Here we compare 6 films that contain chromium by their maximum atomic spin moment and work function. All values come from calculations with vdW-DF-cx in SIESTA. PBEsol provides the relaxed crystal structures that these calculations start from.

| crystal | crystal structure | film | max. spin moment of an atom (μB) | work function (eV) |
|---|---|---|---|---|
| CrAgTeSe(11-20) | R3m | 8.6 Å | 3.160 | 5.15 |
| CrAgS2(11-20) | R3m | 3.5 Å | 3.001 | 4.89 |
| VCrSe2(10-10) | P-3m1 | 6.3 Å | 3.303 | 4.46 |
| CrAg2O2(10-10) | – | 10 Å, Ag at the surface | 2.592 | 4.43 |
| Nb5Mn3Cr2(010) | – | 11 Å, Cr at the surface | 1.477 | 4.33 |
| Nb4CrN5(110) | I4/mmm | 8.6 Å | 2.538 | 3.16 |

Of all entries, VCrSe2(10-10) has the largest maximum atomic spin moment, at 3.303 μB, and Nb5Mn3Cr2(010) the smallest maximum atomic spin moment, at 1.477 μB. In most cases, a crystal with a larger work function also shows a larger maximum atomic spin moment. Compare CrAgTeSe(11-20) with VCrSe2(10-10): the work function is 5.15 eV for CrAgTeSe(11-20) and 4.46 eV for VCrSe2(10-10), while the maximum atomic spin moment is 3.160 μB and 3.303 μB. So the crystal with the larger work function here has the smaller maximum atomic spin moment.